Calculated values (r2SCAN, VASP) of the density of states near the Fermi level and maximum shift of a host atom are listed for 8 point defects in crystals that contain beryllium.

```
crystal     crystal structure                                       defect  DOS within 0.4 eV of the Fermi level (states/eV per atom)  max. shift of a host atom (Å)
Ti3Be2Ga                P-3m1          Ga-on-Be antisite, cell of 36 atoms                                                       0.66                           0.57
HfBe2                  P6/mmm             N interstitial, cell of 37 atoms                                                       0.46                           0.18
Be2AlGaIr4               R-3m          Be-on-Ga antisite, cell of 32 atoms                                                       0.34                           0.06
ZrHfBe10               P6/mmm   Be vacancy (site 3 of 3), cell of 35 atoms                                                       0.27                           0.06
BeAu                    P2_13             B interstitial, cell of 33 atoms                                                       0.14                           0.26
TiBe12                 I4/mmm  Be vacancy (12-fold site), cell of 25 atoms                                                       0.21                           0.11
LiBeCuIr                F-43m          Li-on-Be antisite, cell of 32 atoms                                                       0.27                           0.07
ScBe5                  P6/mmm             N interstitial, cell of 37 atoms                                                       0.22                           0.19
```

In this table, maximum shift of a host atom and density of states near the Fermi level show no clear relation.